**Results for crystals of four elements: effective electron mass and minimum direct gap**

Below are effective electron mass and minimum direct gap of 6 crystals of four elements, all computed with WC using SIESTA 5.4.2. The geometries come from an earlier PBEsol relaxation.

\begin{tabular}{lrrr}
\hline
crystal & structure & electron mass (mₑ) & minimum direct gap (eV) \\
\hline
Sr2ZrSnO6 & I4/m & 0.494 & 3.937 \\
Rb4PdPtC4 & P-3m1 & 0.354 & 1.395 \\
Na4PdPtC4 & P-3m1 & 0.179 & 0.615 \\
K4PdPtC4 & P-3m1 & 0.320 & 1.251 \\
SrCaHf2O6 & Pmm2 & 0.729 & 3.831 \\
Cs4PdPtC4 & P-3m1 & 0.391 & 1.560 \\
\hline
\end{tabular}

Crystals whose minimum direct gap is larger tend to have a larger effective electron mass as well. This does not hold for Sr2ZrSnO6 and SrCaHf2O6. Although Sr2ZrSnO6 has the larger minimum direct gap (3.937 eV against 3.831 eV), its effective electron mass of 0.494 mₑ is smaller than the 0.729 mₑ of SrCaHf2O6. In the series Na4PdPtC4 0.179 mₑ, K4PdPtC4 0.320 mₑ, Rb4PdPtC4 0.354 mₑ, Cs4PdPtC4 0.391 mₑ, the effective electron mass increases with each step down the group.